Table of calculated elastic constant C44 and transverse speed of sound for crystals of space group P3m1 that contain iridium

Listed below are the elastic constant C44 and transverse speed of sound of 12 crystals of space group P3m1 that contain iridium, as calculated with MACE-MPA-0 using MACE.

```
crystal      C44 (GPa)  transverse speed of sound (km/s)
NiIr2Ru         119.01                              2.96
Pt3Ir5Si4       101.55                              2.02
Co3Ir2Ru         99.59                              3.06
AlRhIr           81.36                              2.77
NiCuIr           78.00                              2.65
Al3NiIrRu        75.76                              3.16
CuIr             71.57                              2.46
NiCu2Ir          57.84                              2.41
CoNiIrSi6        46.98                              2.65
CuAgPtIr         40.65                              1.96
Ni2Ir3RuSi3      38.00                              1.81
CuAgIrMo         35.56                              2.01
```

The transverse speed of sound ranges from 1.81 km/s for Ni2Ir3RuSi3 to 3.16 km/s for Al3NiIrRu. Where the transverse speed of sound is higher, the elastic constant C44 is mostly higher too.

An exception to this trend is Al3NiIrRu: its transverse speed of sound is higher than that of Pt3Ir5Si4 (3.16 km/s vs 2.02 km/s), yet its elastic constant C44 is lower (75.76 GPa vs 101.55 GPa). Averaged over the 3 crystals that contain silicon, the transverse speed of sound is 2.16 km/s. For the other crystals, the average is 2.60 km/s.

It should be kept in mind that these calculations give no indication of whether all of the crystals can be prepared. Some of them exist only on paper.